## Shear modulus and volume per atom of crystals of space group P-3m1

This table lists the shear modulus and volume per atom of 10 crystals of space group P-3m1. We calculate all values with PET-OMat-S in UPET.

```
crystal	shear modulus (GPa)	volume per atom (Å³)
Zr4Sn2CN	70.6	17.8
CrMo5N6	199.3	9.8
TiTaNbC3	177.3	11.0
LiIrS2	38.8	16.1
Zr2NbCN2	149.2	12.0
Cu5AuSn6	28.0	20.1
Mg3P2	26.4	19.6
TlIr2Sn2	30.6	20.9
Mn2CoNiSi2	79.1	11.4
ZrWMo2N4	203.1	10.6
```

As a rule, though not without exceptions, the volume per atom is smaller where the shear modulus is higher. The tendency does not hold for TlIr2Sn2 and Mg3P2. Although TlIr2Sn2 has a higher shear modulus (30.6 GPa, against 26.4 GPa for Mg3P2), its volume per atom of 20.9 Å³ is larger than the 19.6 Å³ of Mg3P2. At 20.9 Å³, the volume per atom of TlIr2Sn2 is the largest in the table. CrMo5N6 sits at the other end with 9.8 Å³.